Below are 7 crystals of space group Pmmm that contain platinum with their density of states near the Fermi level and net spin moment per atom, as calculated in VASP with optB88-vdW. The crystal structures had been relaxed with PBEsol before these calculations. The mean atomic mass is not a calculated result. It follows directly from the formula.

```json
[
  {"crystal": "Fe2Ni2PdPt3", "mean atomic mass (u)": 115.1, "DOS within 0.2 eV of the Fermi level (states/eV per atom)": 0.9, "net moment per atom (μB)": 1.13},
  {"crystal": "Fe2CoNi2Pt3", "mean atomic mass (u)": 109.2, "DOS within 0.2 eV of the Fermi level (states/eV per atom)": 0.7, "net moment per atom (μB)": 1.25},
  {"crystal": "MnFe2Ni2Pt3", "mean atomic mass (u)": 108.7, "DOS within 0.2 eV of the Fermi level (states/eV per atom)": 0.9, "net moment per atom (μB)": 1.41},
  {"crystal": "CoNiCuPt", "mean atomic mass (u)": 94.1, "DOS within 0.2 eV of the Fermi level (states/eV per atom)": 1.3, "net moment per atom (μB)": 0.65},
  {"crystal": "FeCoNiPt", "mean atomic mass (u)": 92.1, "DOS within 0.2 eV of the Fermi level (states/eV per atom)": 0.7, "net moment per atom (μB)": 1.36},
  {"crystal": "MnCoNiPt", "mean atomic mass (u)": 91.9, "DOS within 0.2 eV of the Fermi level (states/eV per atom)": 1.1, "net moment per atom (μB)": 1.09},
  {"crystal": "Fe2CoNi4Pt", "mean atomic mass (u)": 75.1, "DOS within 0.2 eV of the Fermi level (states/eV per atom)": 0.7, "net moment per atom (μB)": 1.26}
]
```

On the whole, the net spin moment per atom and the density of states near the Fermi level move in opposite directions: a larger net spin moment per atom tends to come with a lower density of states near the Fermi level. MnFe2Ni2Pt3 and Fe2CoNi2Pt3 go the other way. Although the net spin moment per atom of MnFe2Ni2Pt3 (1.41 μB) is larger than that of Fe2CoNi2Pt3 (1.25 μB), the density of states near the Fermi level of MnFe2Ni2Pt3 (0.9 states/eV per atom) is higher than that of Fe2CoNi2Pt3 (0.7 states/eV per atom).